The following 12 films with (0001) faces are listed with their band gap and electron affinity, as calculated in VASP with r2SCAN+rVV10. All crystal structures come from a prior relaxation with PBE.

| crystal | crystal structure | film | band gap (eV) | electron affinity (eV) |
|---|---|---|---|---|
| Al2O3(0001) | R-3c | 13.1 Å | 5.482 | 1.4 |
| MgSiO3(0001) | R-3 | 9.1 Å | 4.696 | 0.8 |
| La2O3(0001) | P-3m1 | 6.2 Å | 4.356 | 1.5 |
| SiO2(0001) | P3_221 | 5.5 Å | 3.898 | 4.8 |
| GeO2(0001) | P3_121 | 9.6 Å | 3.880 | 4.8 |
| Si3N4(0001) | P6_3/m | 7.3 Å | 2.268 | 3.8 |
| SnO2(0001) | P3_221 | 10.6 Å | 2.121 | 5.7 |
| In2O3(0001) | R-3c | 7.4 Å | 1.997 | 4.9 |
| Si15Sb2N18(0001) | – | 7 Å, Sb at the surface | 1.699 | 3.7 |
| In2S3(0001) | R-3c | 11.9 Å | 1.234 | 5.9 |
| SiSn(0001) | P-6m2 | 7.0 Å, H-capped | 0.636 | 4.1 |
| Te(0001) | P3_121 | 6.0 Å | 0.498 | 5.3 |

In2S3(0001) has the largest electron affinity in the table (5.9 eV), MgSiO3(0001) the smallest (0.8 eV). Crystals with a larger electron affinity mostly have a smaller band gap. Against the tendency: electron affinity 5.7 eV for SnO2(0001) and 4.1 eV for SiSn(0001), band gap 2.121 eV and 0.636 eV. The band gap of SnO2(0001) is thus larger despite its larger electron affinity.